## Computed values of lattice parameter a and bulk modulus for crystals of space group P6_3/mcm

Calculations with PBEsol in the unnamed plane-wave code yield the lattice parameter a and bulk modulus of 6 crystals of space group P6_3/mcm, which the table collects.

<table>
<tr><th>crystal</th><th>a (Å)</th><th>bulk modulus (GPa)</th></tr>
<tr><td>W5Ge3</td><td>7.365</td><td>253</td></tr>
<tr><td>Zr5Sn3</td><td>8.439</td><td>114</td></tr>
<tr><td>Th5Sb3</td><td>9.260</td><td>83</td></tr>
<tr><td>Th5Sn3</td><td>9.331</td><td>77</td></tr>
<tr><td>Lu5Sn3</td><td>8.643</td><td>74</td></tr>
<tr><td>La5Pb3Br</td><td>9.691</td><td>55</td></tr>
</table>

The highest bulk modulus in the table belongs to W5Ge3, the lowest bulk modulus to La5Pb3Br. The bulk modulus and the lattice parameter a mostly move in opposite directions: crystals with a higher bulk modulus usually show a smaller lattice parameter a. Compare Th5Sb3 and Lu5Sn3: the first has the higher bulk modulus, 83 GPa against 74 GPa, but its lattice parameter a is larger, 9.260 Å against 8.643 Å.